Below you will find 11 crystals of four elements, each with its maximum zone-centre phonon frequency without LO shift, minimum optical phonon frequency and volume per atom as calculated in MACE with MACE-MPA-0.

| crystal | structure | max. phonon at Γ, no LO shift (cm⁻¹) | min. optical phonon at Γ (cm⁻¹) | volume per atom (Å³) |
|---|---|---|---|---|
| Fe2NiPtB4 | Pm | 638.51 | 92.1 | 8.7 |
| Mg2ZnCuO4 | P4/mmm | 459.84 | 137.8 | 9.8 |
| ScTa2AlO8 | I-4 | 789.93 | 49.9 | 10.5 |
| YSc2Ga3N6 | Pm | 586.98 | −159.1 | 11.3 |
| TaAlGe2O6 | Fm-3m | 863.19 | −234.4 | 11.6 |
| CoNiSi2P2 | R3m | 305.56 | 74.0 | 13.1 |
| Sr2ScNbO6 | Pmm2 | 760.65 | −115.2 | 13.9 |
| HgPb2B2O6 | R-3m | 1110.18 | −76.2 | 14.1 |
| Sr2ZrNbO6 | Pmm2 | 651.31 | −50.0 | 14.2 |
| Ca2NbBiO6 | I4/m | 752.95 | −189.8 | 14.6 |
| Ca2LaNbO6 | P4/mmm | 733.35 | −272.4 | 16.2 |

The minimum optical phonon frequency and the volume per atom mostly move in opposite directions here, with a higher minimum optical phonon frequency usually meaning a smaller volume per atom. The tendency does not hold for Sr2ZrNbO6 and TaAlGe2O6. Although Sr2ZrNbO6 has a higher minimum optical phonon frequency (−50.0 cm⁻¹ against −234.4 cm⁻¹), its volume per atom (14.2 Å³) is larger than that of TaAlGe2O6 (11.6 Å³). The volume per atom ranges from 8.7 Å³ for Fe2NiPtB4 up to 16.2 Å³ for Ca2LaNbO6. In the phonon table, a negative frequency is how an imaginary frequency is listed. An imaginary frequency means that the structure is not stable in this form. These calculations say nothing about whether every one of these crystals can be synthesised, and some exist only on paper.